## Results for films that contain silicon, surface energy and mean nearest-neighbour distance

Calculated surface energy and mean nearest-neighbour distance are given for 12 films that contain silicon. The calculations were done with MACE-MPA-0 in MACE.

| crystal | crystal structure | film | surface energy (J/m²) | mean nearest-neighbour distance (Å) |
|---|---|---|---|---|
| LaRhSi3(100) | I4mm | 6.4 Å | 1.1 | 2.544 |
| ZrWSi(010) | Ima2 | 6.2 Å | 2.6 | 2.510 |
| TiTaSi4(010) | Amm2 | 5.3 Å | 2.1 | 2.479 |
| LaNi2SiSn(100) | I4mm | 6.4 Å | 1.1 | 2.469 |
| NiPtSiGe(100) | Pmn2_1 | 3.5 Å | 1.1 | 2.376 |
| MnSi(001) | P2_13 | 6.7 Å | 2.0 | 2.356 |
| NiIrSi2(100) | Pmn2_1 | 7.0 Å | 1.9 | 2.316 |
| Co2NiSi6(10-10) | P-3m1 | 9.7 Å | 1.6 | 2.285 |
| SiPbC2(11-20) | R3m | 6.8 Å | 0.1 | 1.828 |
| CaLi2SiO4(100) | I-42m | 10.0 Å | 1.0 | 1.816 |
| ZrSi3O8(100) | Cmmm | 8.9 Å | 0.9 | 1.788 |
| SiGeO4(110) | C222_1 | 5.1 Å | 0.6 | 1.669 |

- On the whole, the mean nearest-neighbour distance is larger in crystals whose surface energy is higher. The trend is not without exceptions.
- Against this tendency, the mean nearest-neighbour distance of MnSi(001) (2.356 Å) is smaller than that of LaRhSi3(100) (2.544 Å), although MnSi(001) has a higher surface energy (2.0 J/m² against 1.1 J/m²).
- At the top of the range in mean nearest-neighbour distance stands LaRhSi3(100), with 2.544 Å. At the bottom stands SiGeO4(110), with 1.669 Å.